## Overview of band gaps for crystals that contain oxygen

For 17 crystals that contain oxygen, the table lists band gaps. These are calculated values, obtained with LDA in GPAW. For the geometries, I used structures that had been relaxed with r2SCAN beforehand. I worked out the mean atomic mass from each formula, so it isn't a product of the calculations.

```
crystal                 band gap (eV)  mean atomic mass (u)
Ti2SiGeO8 (I-4)                  2.43                 27.04
YAlO3 (R-3c)                     4.96                 32.78
Nb2O5 (C2/c)                     2.57                 37.97
ZnO (wurtzite)                   0.72                 40.69
ScInO3 (R32)                     2.80                 41.55
MgZn3Cd4O8 (Pm)                  0.22                 49.88
ZnPdO2 (R-3m)                    0.00                 50.95
ZnSnO2 (Imma)                    1.39                 54.02
ZrHf2GeO8 (P-42m)                3.83                 54.07
Lu4Ti3O12 (R-3)                  2.65                 54.50
Ta3NbO10 (P1)                    2.72                 56.84
Ba4Zr2HfTiO12 (I4/mmm)           2.36                 57.51
Ag3AsO4 (P-43n)                  0.00                 57.82
WSO2 (P4/mmm)                    0.00                 61.97
Ba2ZnWO6 (Fm-3m)                 2.96                 61.99
TiSnPb2O6 (R3m)                  2.52                 67.70
Ba3PtO4 (I4/mmm)                 1.65                 83.88
```

As far as this table goes, knowing the mean atomic mass of a crystal tells you little about its band gap. If you take the 5 crystals that contain zinc, their mean band gap comes to 1.06 eV, against 2.37 eV for the remainder.

Band gaps calculated with LDA are usually smaller than measured ones. It is worth keeping in mind that some of these crystals exist only on paper, and calculations of this sort don't reveal which can be made.